# Computed volume per atom and maximum zone-centre phonon frequency without LO shift for crystals of space group P-6m2

So we have 14 crystals of space group P-6m2. For each, the table shows the volume per atom and maximum zone-centre phonon frequency without LO shift, calculated with PBEsol. The code was Quantum ESPRESSO.

| crystal | volume per atom (Å³) | max. phonon at Γ, no LO shift (cm⁻¹) |
|---|---|---|
| Ba3Te2Se | 39.62 | 140.6 |
| Sr3Te2Se | 34.13 | 172.2 |
| BaCuAs | 24.16 | 192.7 |
| CsZnSb | 34.83 | 202.8 |
| PtRh3 | 13.97 | 245.7 |
| Ca3Te2Se | 29.44 | 254.8 |
| BaTaSe2 | 26.16 | 260.6 |
| RhRu3 | 13.37 | 272.1 |
| Ca2Sc2As2C | 22.59 | 385.3 |
| BaAlSi | 26.91 | 416.7 |
| MgZnNF | 11.89 | 429.6 |
| Co2SO | 9.98 | 433.6 |
| MgZnO2 | 11.17 | 506.5 |
| LaYO3 | 20.26 | 609.1 |

The maximum zone-centre phonon frequency without LO shift runs from 140.6 cm⁻¹ for Ba3Te2Se up to 609.1 cm⁻¹ for LaYO3. Now compare the volume per atom with the maximum zone-centre phonon frequency without LO shift. A larger volume per atom mostly comes with a lower maximum zone-centre phonon frequency without LO shift.

The trend isn't perfect. Compare BaAlSi with PtRh3. Volume per atom: 26.91 Å³ and 13.97 Å³. Maximum zone-centre phonon frequency without LO shift: 416.7 cm⁻¹ and 245.7 cm⁻¹. So BaAlSi has the larger volume per atom, but its maximum zone-centre phonon frequency without LO shift is higher. Look at Ca3Te2Se 254.8 cm⁻¹, Sr3Te2Se 172.2 cm⁻¹, Ba3Te2Se 140.6 cm⁻¹. One element walking down its group. The maximum zone-centre phonon frequency without LO shift keeps going down.